This memo collects calculated maximum atomic spin moments for 11 crystals that contain sulfur. The calculations were run with WC in GPAW. The crystal structures had been relaxed with PBEsol before these calculations were run. The mean atomic mass in the table is not a result of the calculations. It follows directly from the formula.

\begin{tabular}{lrrr}
\hline
crystal & structure & mean atomic mass (u) & max. spin moment of an atom (μB) \\
\hline
Mn3HgTe2SeS & P3m1 & 91.45 & 4.2 \\
MnCdS2 & P3m1 & 57.87 & 4.2 \\
MnCdS2 & R3m & 57.87 & 4.2 \\
MnCdS2 & Cm & 57.87 & 4.2 \\
MnCdSeS & Cm & 69.59 & 4.0 \\
MgMn4S6 & R-3 & 39.67 & 3.2 \\
MnS2 & Fd-3m & 39.69 & 2.7 \\
Ti2FeS4 & spinel & 39.97 & 2.4 \\
LiFeS2 & I4\_1/amd & 31.73 & 2.2 \\
TiMnS4 & P2\_1/c & 38.51 & 1.7 \\
FeCo3S8 & R-3 & 40.76 & 0.6 \\
\hline
\end{tabular}

Averaged over the 8 crystals that contain manganese, the maximum atomic spin moment is 3.6 μB, compared with 1.7 μB for the rest. In most cases, a larger maximum atomic spin moment goes together with a higher mean atomic mass. Compare MgMn4S6 and FeCo3S8: the maximum atomic spin moment is larger for MgMn4S6 (3.2 μB as opposed to 0.6 μB), yet the mean atomic mass of MgMn4S6 is lower, at 39.67 u against 40.76 u. The same departure from the tendency is seen for MnCdS2 (P3m1) relative to MnCdSeS. MnCdS2 (P3m1) has a larger maximum atomic spin moment, 4.2 μB as opposed to 4.0 μB. Its mean atomic mass is nevertheless lower, at 57.87 u compared with 69.59 u for MnCdSeS.